### Computed density, formation energy and mean nearest-neighbour distance for crystals of space group P3m1 that contain tin

We calculated the density, formation energy and mean nearest-neighbour distance of 9 crystals of space group P3m1 that contain tin with PET-OMat-S, running the calculations in UPET. The table gathers the results.

```json
[
  {"crystal": "Ge15Sn", "density (g/cm³)": 5.067, "formation energy (eV/atom)": 0.02, "mean nearest-neighbour distance (Å)": 2.51},
  {"crystal": "InNiAu2Sn", "density (g/cm³)": 11.136, "formation energy (eV/atom)": -0.03, "mean nearest-neighbour distance (Å)": 2.74},
  {"crystal": "SiSn3C4", "density (g/cm³)": 5.979, "formation energy (eV/atom)": 0.77, "mean nearest-neighbour distance (Å)": 2.00},
  {"crystal": "AgPd2Sn2", "density (g/cm³)": 9.203, "formation energy (eV/atom)": -0.37, "mean nearest-neighbour distance (Å)": 2.74},
  {"crystal": "Si3Ge5Sn3C", "density (g/cm³)": 4.803, "formation energy (eV/atom)": 0.26, "mean nearest-neighbour distance (Å)": 2.40},
  {"crystal": "AuPdSn2", "density (g/cm³)": 10.123, "formation energy (eV/atom)": -0.35, "mean nearest-neighbour distance (Å)": 2.79},
  {"crystal": "Ni2Ag7Sn3", "density (g/cm³)": 9.059, "formation energy (eV/atom)": 0.16, "mean nearest-neighbour distance (Å)": 2.81},
  {"crystal": "CoCuSnBi", "density (g/cm³)": 9.732, "formation energy (eV/atom)": 0.08, "mean nearest-neighbour distance (Å)": 2.59},
  {"crystal": "ZrGeSnC", "density (g/cm³)": 6.060, "formation energy (eV/atom)": 0.36, "mean nearest-neighbour distance (Å)": 2.30}
]
```

- As a rough rule, crystals with a higher formation energy tend to have a smaller mean nearest-neighbour distance.
- The trend breaks for Ni2Ag7Sn3 and InNiAu2Sn: Ni2Ag7Sn3 has a higher formation energy (0.16 eV/atom, against −0.03 eV/atom for InNiAu2Sn), but the mean nearest-neighbour distance of Ni2Ag7Sn3 is larger, at 2.81 Å against 2.74 Å.
- The highest formation energy belongs to SiSn3C4 (0.77 eV/atom), the lowest to AgPd2Sn2 (−0.37 eV/atom).
- If we take only the crystals that contain carbon, there are 3 of them, and their mean formation energy is 0.46 eV/atom. The remaining ones come to −0.08 eV/atom.